Below are formation energy, elastic constant C12 and Poisson's ratio of 12 crystals of space group R3m. All values were calculated in MACE with MACE-MPA-0.

```
crystal      formation energy (eV/atom)  C12 (GPa)  Poisson's ratio
HfTiTa2Si4                       -0.305         51            0.258
Li2CdSi2Sn                       -0.072         30            0.288
HfTi2V2N5                        -1.461        146            0.288
GaBP2                            -0.116         54            0.292
V2Ga2Fe3Co                       -0.278        133            0.296
HfTiC                            -0.657        100            0.309
Al5As2P3                         -0.566         64            0.309
TiTa2Co9                         -0.233        172            0.313
Al4In3As3P4                      -0.377         55            0.315
Al2Ga3As2N3                      -0.368         56            0.348
KNbO3                            -2.603         67            0.361
InB6Sb5P2                         0.253         58            0.364
```

No clear link between Poisson's ratio and elastic constant C12 appears in these data. The mean Poisson's ratio is 0.285 among the 3 crystals that contain hafnium and 0.321 among the others.